# Calculated maximum shift of a host atom, gap between filled and empty levels, outward shift of the neighbours and defect formation energy of point defects in crystals that contain cadmium

For 8 point defects in crystals that contain cadmium, the maximum shift of a host atom, gap between filled and empty levels, outward shift of the neighbours and defect formation energy were calculated with VASP at the PBE level and are given in the table.

| crystal | crystal structure | defect | max. shift of a host atom (Å) | gap between filled and empty levels (eV) | mean outward shift of neighbours (Å) | defect formation energy (eV) |
|---|---|---|---|---|---|---|
| CdHgSeS | R3m | Hg-on-Cd antisite, cell of 28 atoms | 0.022 | 0.000 | 0.0 | 0.9 |
| In2CdS4 | spinel | S vacancy, cell of 27 atoms | 1.267 | 0.612 | -0.2 | 2.4 |
| Zn3Cd3Se2S4 | P3m1 | S-on-Se antisite (next to 1 Cd and 3 Zn), cell of 36 atoms | 0.099 | 0.649 | -0.1 | -0.1 |
| Be4CdSe4S | Imm2 | Se vacancy (3-fold site), cell of 29 atoms | 1.335 | 2.295 | 0.2 | 3.2 |
| Mg2ZnCdO4 | Pm | Mg-on-Zn antisite, cell of 32 atoms | 0.035 | 1.297 | 0.0 | -2.4 |
| Cd6Se5S | P3m1 | S-on-Se antisite (site 4 of 5), cell of 36 atoms | 0.097 | 0.573 | -0.1 | 0.0 |
| Cd5Se2S3 | R3m | Se vacancy (site 2 of 2), cell of 29 atoms | 0.554 | 0.922 | -0.3 | 2.6 |
| ZrCd2O4 | spinel | O vacancy, cell of 27 atoms | 0.236 | 1.621 | -0.1 | 4.1 |

With 4.1 eV, the O vacancy in ZrCd2O4 has the highest defect formation energy in the table, while the Mg-on-Zn antisite in Mg2ZnCdO4 has the lowest, -2.4 eV. Crystals with a higher defect formation energy mostly also have a larger maximum shift of a host atom. One exception is the Hg-on-Cd antisite in CdHgSeS. Its defect formation energy is higher than that of the S-on-Se antisite in Zn3Cd3Se2S4 (0.9 eV against -0.1 eV), but its maximum shift of a host atom, 0.022 Å, is smaller than that of the S-on-Se antisite in Zn3Cd3Se2S4, 0.099 Å. Here the defects carry no charge, and the energies are calculated for atoms exchanged with the pure elements.